A computational survey of substitution energy and distance to the site's neighbours in tin-doped crystals

Using MACE-MPA-0 within MACE, we calculated the substitution energy and distance to the site's neighbours of 9 tin-doped crystals. The results are collected in the table.

| crystal | crystal structure | defect | substitution energy (eV) | mean distance to neighbours (Å) |
|---|---|---|---|---|
| CdPtF6 | R-3 | Sn-doped, cell of 32 atoms | −5.7 | 2.0014 |
| AlGaIn2O6 | R3 | Sn-doped, cell of 40 atoms | 1.3 | 2.0869 |
| ScIn3O6 | R3 | Sn-doped, cell of 40 atoms | 4.7 | 2.1255 |
| TaC | rock salt | Sn-doped, cell of 32 atoms | 5.6 | 2.2710 |
| MoN | P6_3/mmc | Sn-doped, cell of 32 atoms | 3.6 | 2.3053 |
| AlInP2 | P-4m2 | Sn-doped, cell of 32 atoms | 1.4 | 2.5593 |
| TiSiGe | F222 | Sn-doped, cell of 36 atoms | 0.9 | 2.8258 |
| CaAl2 | cubic Laves | Sn-doped, cell of 24 atoms | −0.1 | 2.9304 |
| BaIn9Ir2 | P6/mmm | Sn-doped, cell of 24 atoms | 0.0 | 3.2078 |

Of all entries, Sn-doped TaC shows the highest substitution energy, 5.6 eV, whereas the substitution energy of Sn-doped CdPtF6, −5.7 eV, is the lowest. A comparison of the distance to the site's neighbours with the substitution energy yields no discernible pattern across this set.